Using PySCF at the PBE level, we obtain the band gaps for 15 crystals that contain lithium. The table below summarizes them. The geometries rest on PBEsol, with which we relax each crystal before the calculations reported here. The column of mean atomic masses follows from the formulas and owes nothing to the calculations.

| crystal | structure | mean atomic mass (u) | band gap (eV) |
|---|---|---|---|
| LiTbBi | half-Heusler | 125.0 | 0.00 |
| LiZr | P4/nmm | 49.1 | 0.00 |
| Li3Si | Cu3Au type | 12.2 | 0.00 |
| LiAl3 | Cu3Au type | 22.0 | 0.00 |
| LiAsSe2 | P4/mmm | 60.0 | 0.00 |
| LiTbSn | half-Heusler | 94.9 | 0.00 |
| Li2AgSb | F-43m | 60.9 | 0.32 |
| LiNbO3 | P4mm | 29.6 | 1.81 |
| Li6Br3N | Fm-3m | 29.5 | 2.28 |
| LiH | rock salt | 4.0 | 3.13 |
| Li2TiSiO5 | P4/nmm | 18.9 | 3.38 |
| NaLi3H4 | Pm-3m | 6.0 | 3.64 |
| Li2CN2 | I4/mmm | 10.8 | 3.91 |
| NaLi7O4 | P-43m | 11.3 | 4.53 |
| Li2O | antifluorite | 10.0 | 5.25 |

The table shows a general tendency for the band gap to drop as the mean atomic mass grows. Compare LiNbO3 with Li3Si. The mean atomic mass of LiNbO3 is higher (29.6 u against 12.2 u), while its band gap is larger (1.81 eV against 0.00 eV).